Each row is one of 11 films that contain silicon. The columns hold the mean nearest-neighbour distance and surface energy. We calculated them in MACE 0.3.16 with MACE-MPA-0+D3(BJ).

| crystal | crystal structure | film | mean nearest-neighbour distance (Å) | surface energy (J/m²) |
|---|---|---|---|---|
| Si3N4(0001) | P6_3/m | 4.4 Å | 1.6708 | 3.0 |
| TiPtSi(010) | Pnma | 5.7 Å | 2.4627 | 2.9 |
| CoSi(001) | P2_13 | 13.2 Å | 2.2896 | 2.9 |
| TiSiC2(11-20) | P3m1 | 4.9 Å | 1.8481 | 2.5 |
| SiO2(0001) | P3_221 | 5.4 Å | 1.5823 | 2.4 |
| Si2N2O(010) | Cmc2_1 | 5.5 Å | 1.6365 | 2.2 |
| HfTiSi2C4(11-20) | P3m1 | 8.1 Å | 1.8883 | 1.6 |
| MgSiO3(001) | C2/c | 7.4 Å | 1.7006 | 1.5 |
| SiSnC2(10-10) | P6_3mc | 11.6 Å | 1.9380 | 1.3 |
| Sc2Si2O7(110) | C2/m | 10.2 Å | 1.7160 | 1.1 |
| SrSi2(001) | P4_132 | 4.9 Å | 2.6328 | 1.0 |

SrSi2(001) has the largest mean nearest-neighbour distance in the table, at 2.6328 Å. SiO2(0001) has the smallest mean nearest-neighbour distance, at 1.5823 Å. Knowing the mean nearest-neighbour distance of a crystal in this table does not tell you much about its surface energy. The mean nearest-neighbour distance of Si3N4(0001) is 1.6708 Å, that of MgSiO3(001) is 1.7006 Å. These are close. Yet the surface energy is 3.0 J/m² for Si3N4(0001) and 1.5 J/m² for MgSiO3(001).